For 13 crystals of the Cu3Au type that contain gold, the Fermi velocity, shear modulus, Poisson's ratio and volume per atom were calculated with PBEsol using VASP and are given below.

| crystal | mean Fermi velocity (×10⁵ m/s) | shear modulus (GPa) | Poisson's ratio | volume per atom (Å³) |
|---|---|---|---|---|
| ZnAu3 | 9.73 | 22.1 | 0.434 | 16.256 |
| GaAu3 | 9.05 | 11.9 | 0.461 | 16.728 |
| CdAu3 | 11.81 | 23.5 | 0.424 | 17.535 |
| Ni3Au | 2.19 | 79.8 | 0.331 | 12.049 |
| Ag3Au | 10.78 | 35.7 | 0.377 | 16.667 |
| AuSn3 | 9.41 | 8.0 | 0.446 | 23.652 |
| AlAu3 | 10.84 | 26.0 | 0.423 | 16.474 |
| AgAu3 | 10.04 | 30.3 | 0.411 | 16.855 |
| Au3Pb | 8.83 | 5.6 | 0.475 | 19.576 |
| MnAu3 | 5.41 | 26.3 | 0.420 | 16.483 |
| InAu3 | 11.64 | 18.3 | 0.438 | 17.923 |
| MgAu3 | 10.32 | 29.4 | 0.399 | 16.911 |
| AuRh3 | 2.84 | 98.2 | 0.331 | 14.338 |

No steady trend in the Poisson's ratio is seen along the series AlAu3 0.423, GaAu3 0.461, InAu3 0.438, in which a single element moves down its group. As a rule, crystals whose Poisson's ratio is higher have a lower shear modulus. The tendency is not followed by GaAu3 and AuSn3. Although the Poisson's ratio of GaAu3 is higher (0.461 against 0.446), its shear modulus is higher than that of AuSn3 (11.9 GPa against 8.0 GPa).